**Point defects in crystals that contain chromium: distance to the site's neighbours and change in volume per atom**

Below are the distance to the site's neighbours and change in volume per atom of 9 point defects in crystals that contain chromium. All values come from calculations with PBEsol in Quantum ESPRESSO 7.5.

```
crystal    crystal structure                                           defect  mean distance to neighbours (Å)  change in volume (%)
KCrS2                   R-3m                                         14.3% Sr                             2.98                  -1.6
Cr4AlGaC2              P-6m2                       Cd-doped, cell of 32 atoms                             2.78                   1.5
CrAsBr                   R3m                                         6.25% Si                             2.40                   0.4
CrW2MoC4                Pmm2                                           25% Re                             2.17                  -0.7
Nb2Cr2CN                P4mm                       Ta-doped, cell of 24 atoms                             2.17                  -0.1
LiCrO2                  R-3m                        F-doped, cell of 28 atoms                             2.15                   1.3
CrWN2                   Pmm2  25% Nb, −1.6% biaxial strain in the (001) plane                             2.13                   0.4
CrFeB4                 P-6m2                       Ni-doped, cell of 24 atoms                             2.10                   0.8
ZrCrO3                  Pnma                                          8.33% N                             2.04                  -5.8
```

In this table, the change in volume per atom and the distance to the site's neighbours show no clear relation. Of all entries, KCrS2 with 14.3% Sr shows the largest distance to the site's neighbours and ZrCrO3 with 8.33% N the smallest, with 2.98 Å and 2.04 Å respectively.